Minimum optical phonon frequency, volume per atom and longitudinal speed of sound for a set of crystals of space group I-42m

Calculations with PET-MAD-S 1.6 in UPET 0.3.1 were carried out for 17 crystals of space group I-42m, and the resulting minimum optical phonon frequency, volume per atom and longitudinal speed of sound are tabulated below.

| crystal | min. optical phonon at Γ (cm⁻¹) | volume per atom (Å³) | longitudinal speed of sound (km/s) |
|---|---|---|---|
| Al2GaBN4 | 270.41 | 9.33 | 10.01 |
| Cu3AsS4 | 78.66 | 18.17 | 5.23 |
| Mg2GaAgS4 | 60.14 | 22.14 | 5.13 |
| KMg2GaS4 | 97.53 | 23.39 | 5.03 |
| Al4GeSb2Se | 76.36 | 26.48 | 4.95 |
| Cu2AgSbS4 | 45.52 | 20.85 | 4.50 |
| TaCu3S4 | 60.53 | 18.64 | 4.43 |
| CdAg2SiS4 | 34.76 | 22.30 | 4.27 |
| BeAg2PbS4 | 48.38 | 21.97 | 3.99 |
| Cu2HgPbS4 | 46.70 | 22.19 | 3.86 |
| Cu2AgAsSe4 | 29.35 | 22.81 | 3.85 |
| BeAg2SnSe4 | 46.72 | 24.48 | 3.74 |
| In4GeSb2Se | 40.20 | 32.17 | 3.59 |
| TiAg4S4 | 18.07 | 22.07 | 3.53 |
| Cu2HgPbTe4 | 36.61 | 31.39 | 2.91 |
| Hg4Te3Se | 24.66 | 34.06 | 2.69 |
| TiTl2CdTe4 | 12.31 | 32.77 | 2.35 |

The minimum optical phonon frequency and the longitudinal speed of sound are seen to rise together in most cases, so that crystals with a higher minimum optical phonon frequency tend to show a higher longitudinal speed of sound. Exceptions do occur. For BeAg2SnSe4, a minimum optical phonon frequency of 46.72 cm⁻¹ is found together with a longitudinal speed of sound of 3.74 km/s, and for CdAg2SiS4, a minimum optical phonon frequency of 34.76 cm⁻¹ together with a longitudinal speed of sound of 4.27 km/s. Thus BeAg2SnSe4 has the higher minimum optical phonon frequency, but its longitudinal speed of sound is lower.

The highest longitudinal speed of sound in the table is found for Al2GaBN4, at 10.01 km/s, and the lowest longitudinal speed of sound for TiTl2CdTe4, at 2.35 km/s. A mean longitudinal speed of sound of 6.72 km/s is obtained for the 3 crystals that contain gallium, and one of 3.85 km/s for the rest.